### Memo on densities of states near the Fermi level of crystals that contain platinum

I ran PW91 calculations in FLEUR for 9 crystals that contain platinum and collected their densities of states near the Fermi level in the table below. Structural relaxation was done separately, with PBEsol, before the calculations reported here. The mean atomic mass in the table is not a calculated result. It follows directly from the chemical formula.

```
crystal           DOS within 0.2 eV of the Fermi level (states/eV per atom)  mean atomic mass (u)
AlPt3 (I4/mcm)                                                        0.492                153.06
Pt4SiGe (P-6m2)                                                       0.452                146.84
PdPt3SiGe3 (Pm)                                                       0.248                117.20
PtSi (Pnma)                                                           0.232                111.58
Pd2Pt2Si3Ge (Pm)                                                      0.244                 94.99
NiPtSiGe (Pm)                                                         0.270                 88.62
CoPtB (Ima2)                                                          0.878                 88.27
Al5PtRh4 (P4/m)                                                       0.268                 74.16
La2PtGeO6 (R-3)                                                       0.447                 64.15
```

Density of states near the Fermi level and mean atomic mass do not appear to be related in any obvious way here. No crystal in the table exceeds CoPtB in density of states near the Fermi level (0.878 states/eV per atom), and none falls below PtSi (0.232 states/eV per atom).